# Computed effective electron mass, mean nearest-neighbour distance and band gap across crystals of 5 elements

The table below lists the effective electron mass, mean nearest-neighbour distance and band gap of 10 crystals of 5 elements, all calculated with PBEsol in VASP 6.6.1.

<table>
<tr><th>crystal</th><th>electron mass (mₑ)</th><th>mean nearest-neighbour distance (Å)</th><th>band gap (eV)</th></tr>
<tr><td>Al3GaIn2Sb2As4 (Cm)</td><td>0.043</td><td>2.52</td><td>0.49</td></tr>
<tr><td>Al2GaInAs3P (Pm)</td><td>0.095</td><td>2.44</td><td>1.01</td></tr>
<tr><td>Al3GaInAs2P3 (Pm)</td><td>0.140</td><td>2.41</td><td>0.93</td></tr>
<tr><td>ZnCu2SiSeS3 (Cm)</td><td>0.174</td><td>2.22</td><td>1.03</td></tr>
<tr><td>ScAlGa3InN6 (Cm)</td><td>0.204</td><td>1.95</td><td>1.67</td></tr>
<tr><td>CdHgPbTe2Se (Cm)</td><td>0.210</td><td>2.75</td><td>0.59</td></tr>
<tr><td>ZrSiGePbO8 (I-4)</td><td>0.312</td><td>1.80</td><td>1.40</td></tr>
<tr><td>SrMgZrHfO6 (Pmm2)</td><td>0.447</td><td>2.08</td><td>2.84</td></tr>
<tr><td>SrCaTaAlO6 (F-43m)</td><td>0.746</td><td>2.07</td><td>3.56</td></tr>
<tr><td>Li2H6SeSO10 (P1)</td><td>0.891</td><td>1.33</td><td>4.06</td></tr>
</table>

If you plot the band gap against the mean nearest-neighbour distance, most points follow a falling trend, so a larger mean nearest-neighbour distance usually means a smaller band gap. Contrary to this tendency, SrMgZrHfO6 has a larger mean nearest-neighbour distance than ZrSiGePbO8 (2.08 Å against 1.80 Å), while its band gap is larger (2.84 eV against 1.40 eV). Whether all of these crystals can be made is not something these calculations reveal, and some exist only on paper.